This data set lists the effective hole mass and band gap of 9 crystals that contain titanium. All values were calculated with PBE in CP2K. The calculations use structures previously relaxed with a different method, r2SCAN.

```json
[
  {"crystal": "Ti2SnPbO6", "structure": "P4/mmm", "hole mass (mₑ)": 0.36, "band gap (eV)": 1.1},
  {"crystal": "TiO2", "structure": "fluorite", "hole mass (mₑ)": 0.57, "band gap (eV)": 1.1},
  {"crystal": "Ca2TiPbO6", "structure": "Amm2", "hole mass (mₑ)": 1.26, "band gap (eV)": 1.2},
  {"crystal": "SrTiAl2O6", "structure": "I-42m", "hole mass (mₑ)": 1.03, "band gap (eV)": 1.4},
  {"crystal": "Hf3TiO8", "structure": "Pm-3m", "hole mass (mₑ)": 0.67, "band gap (eV)": 1.6},
  {"crystal": "Ca2TiSnO6", "structure": "P4/mmm", "hole mass (mₑ)": 1.21, "band gap (eV)": 1.8},
  {"crystal": "Ba3SrTi2O8", "structure": "Amm2", "hole mass (mₑ)": 1.53, "band gap (eV)": 1.9},
  {"crystal": "HfTi3O8", "structure": "P2", "hole mass (mₑ)": 2.27, "band gap (eV)": 2.7},
  {"crystal": "LiTi2BiO6", "structure": "R3", "hole mass (mₑ)": 2.08, "band gap (eV)": 2.7}
]
```

- Sorting the table by band gap shows that the effective hole mass is mostly larger where the band gap is larger, though not in every case.
- One counter-example is Hf3TiO8, whose band gap of 1.6 eV is larger than the 1.2 eV of Ca2TiPbO6. Even so, its effective hole mass is smaller, at 0.67 mₑ compared with 1.26 mₑ.
- Of the crystals listed, Ti2SnPbO6 has the smallest effective hole mass (0.36 mₑ) and HfTi3O8 the largest (2.27 mₑ).

PBE tends to give band gaps smaller than those measured.